The table lists the densities of states near the Fermi level of 16 crystals of three elements, calculated with AM05 in Quantum ESPRESSO 7.5. The structures entering these calculations are those obtained earlier by relaxation with PBEsol. Unlike the other columns, the mean atomic mass is taken from the formula, not from the calculations.

```
crystal    structure  DOS within 0.2 eV of the Fermi level (states/eV per atom)  mean atomic mass (u)
Ti2FeS4         C2/m                                                      0.545                 39.97
BeCo3O4        I-42m                                                      0.983                 31.23
Zn3SnO         Pm-3m                                                      0.423                 66.17
Ni3Ag3Sn2         Pm                                                      0.478                 92.14
VNiPt           C2/c                                                      0.769                101.57
Pd2SiGe       P2_1/m                                                      0.257                 78.39
FeHO2         Pmn2_1                                                      0.488                 22.21
YFeO3           R-3c                                                      0.653                 38.55
Al4Ni3Cu      P4/mmm                                                      0.313                 43.44
CrNiO3           R3c                                                      0.650                 31.74
CoNiB2        Pmn2_1                                                      0.453                 34.81
Mn4Te3Se       P-6m2                                                      0.879                 85.19
Ni3Ag3Bi2         Pm                                                      0.559                114.71
In2Ni3Ag3         Pm                                                      0.526                 91.17
Fe3NiB2         Fmm2                                                      0.859                 41.31
BiFeO3           R3c                                                      0.599                 62.56
```

Of the crystals in the table, BeCo3O4 has the highest density of states near the Fermi level, 0.983 states/eV per atom, and Pd2SiGe the lowest density of states near the Fermi level, 0.257 states/eV per atom. Between density of states near the Fermi level and mean atomic mass, the values in the table reveal no clear connection.